**Results for crystals of three elements: densities of states at the Fermi level**

Calculations with LDA in Quantum ESPRESSO were carried out for 15 crystals of three elements, and the resulting densities of states at the Fermi level are collected below. The geometries were taken from an earlier relaxation with PBEsol. The mean atomic mass follows directly from the formula of each crystal and is not a calculated result.

\begin{tabular}{lrrr}
\hline
crystal & structure & mean atomic mass (u) & DOS at the Fermi level (states/eV per atom) \\
\hline
TaNbN2 & P-6m2 & 75.47 & 0.2 \\
Ti2S3O & Amm2 & 34.65 & 0.1 \\
Hg6As3P & R-3m & 145.93 & 0.5 \\
LiWO2 & R-3m & 55.69 & 0.2 \\
TaAl2Ir & I-4m2 & 106.78 & 0.6 \\
Zn6As3P & R-3m & 64.80 & 0.2 \\
Mn2FeCo & P4/mmm & 56.16 & 1.1 \\
HfNb3N4 & Imm2 & 64.15 & 0.4 \\
HfFeSe & half-Heusler & 104.44 & 0.1 \\
NbRuO4 & Cmmm & 43.00 & 0.7 \\
HfNbNi2 & P4/mmm & 97.20 & 1.0 \\
SrCd2Sb2 & P-3m1 & 111.19 & 0.0 \\
NbVO4 & Cmmm & 34.64 & 0.6 \\
LaCo2As2 & I4/mmm & 81.32 & 0.6 \\
YSc2N3 & P-3m1 & 36.81 & 0.0 \\
\hline
\end{tabular}

For the crystals listed, the mean atomic mass shows no clear dependence on the density of states at the Fermi level.